The electron affinity, minimum direct gap and ionisation energy of films that contain selenium

Calculations with VASP 6.6.1 at the rSCAN level furnish the electron affinity, minimum direct gap and ionisation energy of the 16 films that contain selenium collected in the following table. Structural relaxation had been carried out in advance with PBEsol.

```
crystal	crystal structure	film	electron affinity (eV)	minimum direct gap (eV)	ionisation energy (eV)
Ge2SnTe2Se(11-20)	P3m1	6.3 Å	4.29	0.65	4.8
HgPb3Te3Se(010)	Amm2	18.2 Å	4.17	0.83	4.8
GeSnSb2Te3Se2(010)	Cm	5.9 Å	3.71	0.87	4.6
Sn2PbTe2Se(11-20)	P3m1	8.8 Å	3.92	0.91	4.7
BiSbSe3(010)	Cc	14.9 Å	4.16	0.99	5.0
Sb4Te3Se3(010)	C2/m	8.3 Å	4.07	1.10	5.1
Pb5Te2Se3(110)	C2/m	8.3 Å	3.72	1.17	4.9
ZrSe2(100)	Pca2_1	10.0 Å	3.24	1.18	4.3
Hg3Te2Se(100)	I-4m2	4.5 Å	4.03	1.23	5.3
Pb2SeS(100)	Pmn2_1	8.6 Å	3.46	1.36	4.7
Ag2Se(100)	P2_12_12_1	9.0 Å	4.21	1.56	5.7
Cd2HgSeS2(11-20)	P3m1	8.4 Å	4.45	1.56	6.0
ZnHgSeS(11-20)	P3m1	8.1 Å	4.42	1.66	6.1
CdSe(10-10)	wurtzite	7.5 Å	4.25	1.72	6.0
MgPbSeS(11-20)	R3m	8.0 Å	3.18	2.21	5.3
Si2SeO3(0001)	–	7 Å, Se at the surface	4.00	2.80	6.8
```

Taken as a whole, the table shows the minimum direct gap increasing with the ionisation energy, albeit not in every case. Compare Ge2SnTe2Se(11-20) with ZrSe2(100). With 4.8 eV against 4.3 eV, Ge2SnTe2Se(11-20) has a higher ionisation energy, yet its minimum direct gap of 0.65 eV is smaller than the 1.18 eV of ZrSe2(100). Likewise, BiSbSe3(010) has a higher ionisation energy than Pb2SeS(100) (5.0 eV and 4.7 eV respectively), but the minimum direct gap of BiSbSe3(010), at 0.99 eV, is smaller than that of Pb2SeS(100), at 1.36 eV.